The table below lists the minimum direct gaps of 7 crystals of two elements, calculated at the HSE06 level with VASP. The geometries were taken from earlier relaxations performed with r2SCAN. Unlike the other columns, the mean atomic mass was obtained from the formula rather than from the calculations.

```
crystal	minimum direct gap (eV)	mean atomic mass (u)
WO3 (P4/ncc)	2.355	58
Sc2Se3 (Pnma)	0.988	65
PdO (P4_2/mmc)	0.886	61
CsF (rock salt)	7.545	76
CaC2 (rutile)	3.603	21
FeSe2 (Pnnm)	2.209	71
TiO2 (C2/m)	4.479	27
```

Of all entries, CsF shows the largest minimum direct gap, 7.545 eV, and PdO the smallest, 0.886 eV. In this set of crystals, knowing the mean atomic mass gives little indication of the minimum direct gap.